Crystals that contain tin: calculated mean nearest-neighbour distance and density

For 14 crystals that contain tin, the mean nearest-neighbour distance and density given below were obtained from SevenNet-l3i5 calculations performed with SevenNet 0.13.0. Only the mean atomic mass is taken directly from the formula rather than from the calculations.

| crystal | mean nearest-neighbour distance (Å) | mean atomic mass (u) | density (g/cm³) |
|---|---|---|---|
| SmCuSn (P6_3mc) | 2.8121 | 111 | 8.1 |
| PbSnS2 (R-3m) | 2.9503 | 98 | 6.2 |
| Cu3Sn (Pmmn) | 2.6362 | 77 | 8.9 |
| Si2GeSn (P3m1) | 2.4847 | 62 | 4.2 |
| La2CuSnO6 (R-3) | 2.1432 | 56 | 6.9 |
| VSiSnC (P3m1) | 2.0684 | 52 | 5.2 |
| HfGeSn2O8 (Immm) | 1.9945 | 51 | 7.1 |
| NbGaSn2O6 (P4/mmm) | 2.1315 | 50 | 6.4 |
| NaLaSn2O6 (Fm-3m) | 2.2047 | 50 | 6.1 |
| GaInSnO5 (P2/m) | 1.9760 | 48 | 6.0 |
| Zn2CuSnO4 (C2/m) | 1.9584 | 47 | 5.8 |
| Cu2SiSnO4 (P-3m1) | 1.9687 | 42 | 5.6 |
| HfSi2SnO8 (I-4m2) | 1.7224 | 40 | 6.1 |
| Li8SnO6 (R-3) | 1.9510 | 18 | 3.3 |

Crystals with a higher mean atomic mass tend to have a larger mean nearest-neighbour distance as well. An exception is VSiSnC: its mean atomic mass (52 u) is higher than that of NaLaSn2O6 (50 u), yet its mean nearest-neighbour distance (2.0684 Å) is smaller than that of NaLaSn2O6 (2.2047 Å). Among the crystals considered, PbSnS2 has the largest mean nearest-neighbour distance (2.9503 Å) and HfSi2SnO8 the smallest (1.7224 Å). It should be kept in mind that not all of these crystals are necessarily synthesisable. The calculations do not address this, and some of the structures are purely hypothetical.